Using PBE in CP2K 2026.2, the density and mean nearest-neighbour distance were calculated for 15 crystals of space group P2_13, and the results are tabulated below. The mean atomic mass column follows directly from each formula and was not calculated.

```
crystal  density (g/cm³)  mean nearest-neighbour distance (Å)  mean atomic mass (u)
PtGe                13.1                                2.608                 133.9
GaPt                14.3                                2.623                 132.4
PtSi                12.2                                2.468                 111.6
IrSi                13.5                                2.482                 110.2
OsSi                13.3                                2.380                 109.2
MoGe                 8.9                                2.513                  84.3
ZrTeO                6.8                                2.411                  78.3
HfSO                 8.2                                2.240                  75.5
PdSi                 7.6                                2.575                  67.3
CoGe                 8.7                                2.380                  65.8
MoSeO                7.0                                2.261                  63.6
ZrSeO                6.1                                2.310                  62.1
NiSi                 6.3                                2.365                  43.4
AlNi                 5.7                                2.414                  42.8
FeSi                 6.3                                2.278                  42.0
```

- Of all the entries, GaPt has the largest mean nearest-neighbour distance, at 2.623 Å. The smallest mean nearest-neighbour distance, 2.240 Å, is found for HfSO.
- As a tendency, a larger mean nearest-neighbour distance goes with a higher mean atomic mass.
- Compare AlNi with HfSO: the mean nearest-neighbour distance is 2.414 Å against 2.240 Å, so larger for AlNi, while the mean atomic mass of AlNi is lower, 42.8 u against 75.5 u.
- The mean nearest-neighbour distance shows no steady trend down the group: NiSi 2.365 Å, PdSi 2.575 Å, PtSi 2.468 Å.
- Compare OsSi and NiSi: close in mean nearest-neighbour distance (2.380 Å, 2.365 Å), they are well apart in mean atomic mass (109.2 u, 43.4 u).